The following table gives calculated values of the volume per atom, bulk modulus and Young's modulus for 14 crystals that contain titanium. All calculations were carried out with SevenNet-l3i5 in SevenNet.

| crystal | volume per atom (Å³) | bulk modulus (GPa) | Young's modulus (GPa) |
|---|---|---|---|
| Zr5TiN6 (P-3m1) | 11.846 | 246.5 | 317.1 |
| Y3TiN4 (Pm-3m) | 13.606 | 190.0 | 274.7 |
| TiNbSi2Ge2 (C2) | 15.368 | 138.4 | 195.0 |
| TiO2 (Fd-3m) | 24.786 | 88.3 | 49.4 |
| TiBiO3 (R3m) | 13.218 | 85.9 | 100.8 |
| TiAl2Mo3C2 (P3m1) | 13.621 | 159.6 | 169.7 |
| TiTeO4 (Cmmm) | 12.388 | 158.7 | 199.3 |
| Ti2VCN2 (I4mm) | 9.517 | 262.3 | 362.5 |
| Ti2Al5Ni2Rh5 (P4mm) | 13.620 | 190.8 | 108.5 |
| TiNb5N6 (P-3m1) | 10.829 | 279.8 | 195.0 |
| HfTi4N5 (C2/m) | 10.056 | 281.7 | 352.5 |
| Ba2TiTaO6 (P4/mmm) | 13.746 | 152.8 | 222.6 |
| TiPbTeO2 (P4/mmm) | 19.095 | 95.1 | 82.7 |
| TiNbCo8W2 (P3m1) | 12.246 | 237.7 | 206.6 |

The volume per atom and the bulk modulus largely ran against each other: a larger volume per atom usually came with a lower bulk modulus. One exception was Ba2TiTaO6: its volume per atom was larger than that of TiBiO3 (13.746 Å³ against 13.218 Å³), yet its bulk modulus, 152.8 GPa, was higher than the 85.9 GPa of TiBiO3. Not all of these crystals were necessarily possible to make. The calculations did not decide this, and some existed only on paper.